This page collects 7 crystals of space group R3m that contain tin together with their lattice parameter a and density, which we calculated with PBE+D3 using CP2K. While the other values are calculated, the mean atomic mass is read off from the composition given by the formula.

| crystal | mean atomic mass (u) | a (Å) | density (g/cm³) |
|---|---|---|---|
| Li2Sn2C3 | 41.0 | 3.54 | 4.766 |
| SiSnC2 | 42.7 | 3.34 | 5.105 |
| ZnSnN2 | 53.0 | 3.43 | 6.244 |
| GeSn2C | 80.5 | 3.26 | 6.516 |
| CdSnAsP | 84.3 | 4.30 | 5.058 |
| SiGeSn2 | 84.5 | 4.34 | 4.858 |
| GeSn | 95.7 | 4.40 | 5.241 |

The largest lattice parameter a in the table belongs to GeSn (4.40 Å), and the smallest to GeSn2C (3.26 Å). As a rule of thumb for this table, a higher mean atomic mass goes along with a larger lattice parameter a, though not in every case. One exception to this is GeSn2C, which has a higher mean atomic mass than Li2Sn2C3 (80.5 u against 41.0 u), yet its lattice parameter a of 3.26 Å is smaller than the 3.54 Å of Li2Sn2C3. For the 3 crystals that contain carbon, the lattice parameter a averages 3.38 Å, whereas the other crystals come to 4.12 Å on average.